## Single layers: electron affinity and band gap

Below are the electron affinity and band gap of 15 single layers. They were calculated with VASP, using HSE06. All structures used here had been relaxed beforehand with rev-vdW-DF2.

```
crystal,electron affinity (eV),band gap (eV)
MnCdCl4,3.325,4.59
CdBr2,3.548,4.52
CrCl3,4.432,4.03
MnZnBr4,3.533,3.73
CoIrCl6,4.841,2.59
VBr3,4.984,2.50
CrPS4,4.425,2.20
CrSBr,5.074,1.94
WMoTe4,3.514,1.58
B3P2N,3.175,1.53
Pb2TeSe,3.291,1.34
Sb2Te2Se,4.498,0.92
Ge2TeSe,3.499,0.91
La2GeI2,4.354,0.74
Sn2TeSe,3.478,0.68
```

- Comparing band gap with electron affinity for these crystals gave no clear tendency in either direction.
- The mean electron affinity was 4.644 eV for the 3 crystals that contain chromium, and 3.837 eV for the rest.
- Of all entries, the electron affinity of CrSBr was largest (5.074 eV), and that of B3P2N was smallest (3.175 eV).
- A similar band gap did not mean a similar electron affinity: Sb2Te2Se and Ge2TeSe had 0.92 eV and 0.91 eV, yet 4.498 eV and 3.499 eV.